Crystals that contain yttrium, effective hole mass and band gap

The table lists effective hole mass and band gap for 7 crystals that contain yttrium, calculated with MS2 in VASP. The crystal structures were relaxed beforehand with PBE. Mean atomic mass: from the formula, not from the calculations.

| crystal | structure | hole mass (mₑ) | band gap (eV) | mean atomic mass (u) |
|---|---|---|---|---|
| LuY3N4 | Pm-3m | 0.37 | 0.4 | 62.2 |
| YTaO4 | I-4m2 | 2.92 | 2.6 | 55.6 |
| YTaO4 | P-4m2 | 1.38 | 2.5 | 55.6 |
| YTaO4 | P2/c | 2.09 | 4.2 | 55.6 |
| YNbO4 | I4_1md | 2.01 | 3.0 | 41.0 |
| YScO3 | Pnma | 0.99 | 5.0 | 36.4 |
| YAl7N8 | P3m1 | 1.13 | 2.8 | 24.4 |

Effective hole mass: maximum 2.92 mₑ (YTaO4 (I-4m2)), minimum 0.37 mₑ (LuY3N4). The data show no clear dependence of band gap on effective hole mass. Of the crystals listed, 3 contain tantalum. Their mean effective hole mass is 2.13 mₑ, against 1.12 mₑ for the others.